## Point defects in crystals that contain silicon: distance to the site's neighbours, maximum gap near the Fermi level and substitution energy

For 11 point defects in crystals that contain silicon I have put together the distance to the site's neighbours, maximum gap near the Fermi level and substitution energy below. None of these numbers are measured. They come from LDA calculations run in VASP.

| crystal | crystal structure | defect | mean distance to neighbours (Å) | max. gap near the Fermi level (eV) | substitution energy (eV) |
|---|---|---|---|---|---|
| SiGe | I-4m2 | Al-doped, cell of 30 atoms | 2.44 | 0.34 | 0.570 |
| Si2Ge | P3m1 | Bi-doped, cell of 36 atoms | 2.63 | 0.30 | 1.638 |
| Si4SnC5 | P3m1 | B-doped, cell of 40 atoms | 1.95 | 1.09 | 1.710 |
| SiGeO4 | I4_1md | B-doped, cell of 36 atoms | 1.93 | 3.46 | 2.219 |
| Si2GeO6 | C2 | Ga-doped, cell of 36 atoms | 1.81 | 4.60 | 2.230 |
| La2Si3O9 | P6_3/m | Al-doped, cell of 28 atoms | 1.75 | 4.45 | 2.493 |
| SiC | zinc blende | B-doped, cell of 54 atoms | 1.75 | 1.26 | 2.520 |
| Si5GeN8 | I-4 | Ga-doped, cell of 28 atoms | 1.91 | 3.35 | 2.852 |
| Si3Ge3N8 | P-6 | Ga-doped, cell of 28 atoms | 1.87 | 3.23 | 3.520 |
| Si3N4 | P31c | Ga-doped, cell of 28 atoms | 1.86 | 4.45 | 3.725 |
| SiO2 | P4_2/mnm | Pd-doped, cell of 24 atoms | 1.92 | 2.56 | 7.870 |

The distance to the site's neighbours is almost identical for B-doped Si4SnC5 and B-doped SiGeO4, at 1.95 Å and 1.93 Å. Their maximum gap near the Fermi level is not: 1.09 eV for B-doped Si4SnC5 and 3.46 eV for B-doped SiGeO4. There is a tendency for a larger distance to the site's neighbours to go with a smaller maximum gap near the Fermi level. It is a tendency, not a strict rule. The tendency does not hold for B-doped SiGeO4 and B-doped SiC. Although B-doped SiGeO4 has a larger distance to the site's neighbours (1.93 Å against 1.75 Å), its maximum gap near the Fermi level (3.46 eV) is larger than that of B-doped SiC (1.26 eV). The defects are neutral, and their energies refer to atoms exchanged with the pure elements.